Crystals of space group I4mm and their calculated band gap and volume per atom

The following table covers 9 crystals of space group I4mm. Their band gap and volume per atom are not measured values but results of optB88-vdW calculations that I carried out with SIESTA.

\begin{tabular}{lrr}
\hline
crystal & band gap (eV) & volume per atom (Å³) \\
\hline
Ba3NbRhO7 & 0.000 & 15.2 \\
BaSrTi2O6 & 1.803 & 12.7 \\
ZrWO5 & 1.321 & 19.8 \\
HfMoO5 & 0.870 & 19.4 \\
Ba3VRhO7 & 0.000 & 14.4 \\
VMoO5 & 0.000 & 16.6 \\
Ca4BiPO & 1.133 & 24.4 \\
LaRuGe3 & 0.000 & 20.6 \\
WMoO5 & 0.000 & 17.9 \\
\hline
\end{tabular}

Among these crystals, the volume per atom reaches its maximum of 24.4 Å³ for Ca4BiPO and its minimum of 12.7 Å³ for BaSrTi2O6. In this table, the volume per atom and the band gap show no clear relation to each other. Of the crystals in the table, 3 contain barium. Their mean volume per atom is 14.1 Å³, compared with 19.8 Å³ for the remaining ones.